The table below lists the band gaps of 15 crystals that contain strontium, calculated with LDA in the unnamed code. The mean atomic mass is derived from the formula alone and does not come from the calculations.

| crystal | structure | mean atomic mass (u) | band gap (eV) |
|---|---|---|---|
| SrTiO3 | I4/mcm | 36.7 | 2.01 |
| SrTiO3 | cubic perovskite | 36.7 | 1.85 |
| SrO2 | Pnma | 39.9 | 2.78 |
| SrMoO4 | I4_1/a | 41.3 | 3.71 |
| SrZrO3 | P4mm | 45.4 | 3.37 |
| SrZrO3 | Pnma | 45.4 | 3.78 |
| SrO | rock salt | 51.8 | 3.12 |
| Sr2TaNO3 | Immm | 59.7 | 0.48 |
| Sr2IrO4 | I4_1/acd | 61.6 | 0.00 |
| SrTaNO2 | Pm | 62.9 | 0.86 |
| SrTaNO2 | I4/mcm | 62.9 | 0.79 |
| SrFe2As2 | I4/mmm | 69.8 | 0.00 |
| SrRu2As2 | I4/mmm | 87.9 | 0.00 |
| BaSr | Cmmm | 112.5 | 0.00 |
| SrIr2 | cubic Laves | 157.4 | 0.00 |

In most cases, a crystal with a higher mean atomic mass has a smaller band gap. Comparing SrZrO3 (P4mm) with SrTiO3 (cubic perovskite) gives a counterexample. The mean atomic mass is higher for SrZrO3 (P4mm) (45.4 u against 36.7 u), while the band gap is larger (3.37 eV against 1.85 eV). Likewise, SrZrO3 (Pnma) does not follow the tendency when set beside SrTiO3 (I4/mcm). Its mean atomic mass is higher (45.4 u against 36.7 u for SrTiO3 (I4/mcm)), and yet its band gap (3.78 eV) is larger than that of SrTiO3 (I4/mcm) (2.01 eV). Averaged over the 11 crystals that contain oxygen, the band gap is 2.07 eV. For the others the average is 0.00 eV.